Calculated surface energy and mean nearest-neighbour distance of films with (10-10) faces

We calculate the surface energy and mean nearest-neighbour distance of 9 films with (10-10) faces with MACE-MPA-0 in MACE 0.3.16, and the table below gives the results.

| crystal | crystal structure | film | surface energy (J/m²) | mean nearest-neighbour distance (Å) |
|---|---|---|---|---|
| TiVC2(10-10) | R-3m | 3.5 Å | 2.8 | 2.0093 |
| Ru(10-10) | hcp | 4.7 Å | 2.7 | 2.5957 |
| Nb2AlC(10-10) | P6_3/mmc | 10.7 Å | 2.6 | 2.3065 |
| Zr2HfN3(10-10) | P-3m1 | 5.6 Å | 2.3 | 2.1116 |
| TaNbN2(10-10) | P-3m1 | 10.0 Å | 2.0 | 2.1580 |
| Hf(10-10) | hcp | 13.7 Å | 1.8 | 3.0726 |
| CoNi2Si6(10-10) | P-3m1 | 13.2 Å | 1.4 | 2.2983 |
| CdSe(10-10) | wurtzite | 11.4 Å | 0.2 | 2.6433 |
| Y(10-10) | hcp | 9.3 Å | 0.1 | 3.4584 |

- The mean nearest-neighbour distance tends to fall as the surface energy rises: where the surface energy is higher, the mean nearest-neighbour distance is mostly smaller.
- The tendency does not hold for Ru(10-10) and TaNbN2(10-10). Although Ru(10-10) has the higher surface energy of the two, 2.7 J/m² against 2.0 J/m², its mean nearest-neighbour distance of 2.5957 Å is larger than the 2.1580 Å of TaNbN2(10-10).
- Y(10-10) has the largest mean nearest-neighbour distance in the table, 3.4584 Å, and TiVC2(10-10) has the smallest mean nearest-neighbour distance, 2.0093 Å.